## Computed gap between filled and empty levels and maximum atomic spin moment for point defects in crystals that contain fluorine

For 15 point defects in crystals that contain fluorine, the gap between filled and empty levels and maximum atomic spin moment given below were obtained from HSE06 calculations carried out in VASP. The crystal structures used here had previously been relaxed with r2SCAN.

| crystal | crystal structure | defect | gap between filled and empty levels (eV) | max. spin moment of an atom (μB) |
|---|---|---|---|---|
| LiHF2 | R-3m | S-doped, cell of 32 atoms | 0.00 | 0.562 |
| SrCuSeF | P4/nmm | Sb-doped, cell of 32 atoms | 0.00 | 0.285 |
| SrZnSbF | P4/nmm | Zn interstitial, cell of 33 atoms | 0.00 | 0.000 |
| NaHF2 | I4/mcm | Na vacancy, cell of 31 atoms | 0.00 | 0.101 |
| KMgF3 | cubic perovskite | K vacancy, cell of 39 atoms | 0.00 | 0.043 |
| MgInAg2F7 | Imma | Hg-doped, cell of 44 atoms | 0.19 | 0.537 |
| AgHF2 | R-3m | F vacancy, cell of 31 atoms | 0.62 | 0.128 |
| RbCdF3 | cubic perovskite | F vacancy, cell of 39 atoms | 0.73 | 0.097 |
| MnNiF6 | R-3 | Mn-on-Ni antisite, cell of 32 atoms | 0.79 | 4.368 |
| SrF2 | fluorite | Se-doped, cell of 24 atoms | 1.18 | 0.525 |
| MnF2 | P4_2/mnm | Bi-doped, cell of 24 atoms | 1.68 | 4.637 |
| Cd2HgF6 | P-3m1 | Cu-doped, cell of 36 atoms | 3.75 | 0.848 |
| CaF2 | fluorite | Pd-doped, cell of 24 atoms | 3.86 | 1.633 |
| NiF2 | rutile | Cu-doped, cell of 24 atoms | 3.90 | 1.784 |
| KNiF3 | cubic perovskite | Tl-doped, cell of 30 atoms | 5.03 | 1.764 |

Gap between filled and empty levels and maximum atomic spin moment are positively correlated in this set: crystals whose gap between filled and empty levels is larger mostly have a larger maximum atomic spin moment. This does not apply to every pair. The F vacancy in RbCdF3 has a larger gap between filled and empty levels than S-doped LiHF2 (0.73 eV and 0.00 eV) and nevertheless a smaller maximum atomic spin moment (0.097 μB and 0.562 μB). The comparison of Cu-doped Cd2HgF6 with the Mn-on-Ni antisite in MnNiF6 also departs from the trend. Although the gap between filled and empty levels of Cu-doped Cd2HgF6 is larger (3.75 eV compared with 0.79 eV), its maximum atomic spin moment of 0.848 μB is smaller than the 4.368 μB found for the Mn-on-Ni antisite in MnNiF6. The mean gap between filled and empty levels is 3.24 eV for the 3 crystals that contain nickel and 1.00 eV for all other crystals in the table.